### Crystals of space group P-6m2: maximum zone-centre phonon frequency without LO shift, elastic constant C13 and shear modulus

We calculated the maximum zone-centre phonon frequency without LO shift, elastic constant C13 and shear modulus of 20 crystals of space group P-6m2 with MACE-MPA-0, using MACE 0.3.16. The values are collected below.

| crystal | max. phonon at Γ, no LO shift (cm⁻¹) | C13 (GPa) | shear modulus (GPa) |
|---|---|---|---|
| Tl3I2Br | 119 | 10.65 | 5.26 |
| CsCa4AsO3 | 480 | 14.85 | 15.10 |
| KZn4BiO3 | 539 | 22.27 | 20.14 |
| Ta3Mn3Sn2 | 170 | 61.45 | 33.87 |
| Al2CuAgO4 | 732 | 77.45 | 72.21 |
| La2ZnGaNi8 | 279 | 82.31 | 50.98 |
| Cr3Fe3Ge2 | 247 | 84.87 | 53.80 |
| CoCu6Pt | 235 | 92.85 | 51.18 |
| InNi6Sn | 239 | 106.24 | 63.14 |
| Sc2ZnSnO6 | 633 | 113.84 | 23.46 |
| AlGaMo4C2 | 415 | 133.94 | 88.79 |
| CoNiRu2 | 220 | 145.94 | 124.03 |
| PtRu7 | 223 | 183.67 | 183.46 |
| VWN2 | 450 | 184.80 | 154.29 |
| PtRu9 | 223 | 186.29 | 189.16 |
| Ru7Si4 | 409 | 192.31 | 50.62 |
| NbRu6Mo | 196 | 194.14 | 127.75 |
| Ni4WMo3 | 193 | 194.63 | 43.07 |
| HfMo2N3 | 567 | 225.36 | 152.14 |
| ZrWC2 | 562 | 230.86 | 139.66 |

The elastic constant C13 mostly follows the shear modulus. A crystal whose shear modulus is higher usually also has a higher elastic constant C13. AlGaMo4C2 goes against this tendency. Its shear modulus is higher than that of Ni4WMo3 (88.79 GPa against 43.07 GPa), yet its elastic constant C13 is lower (133.94 GPa against 194.63 GPa). Across the table the elastic constant C13 ranges from 10.65 GPa for Tl3I2Br to 230.86 GPa for ZrWC2. These calculations say nothing about whether each crystal can be made. Some of them have never been more than hypothetical.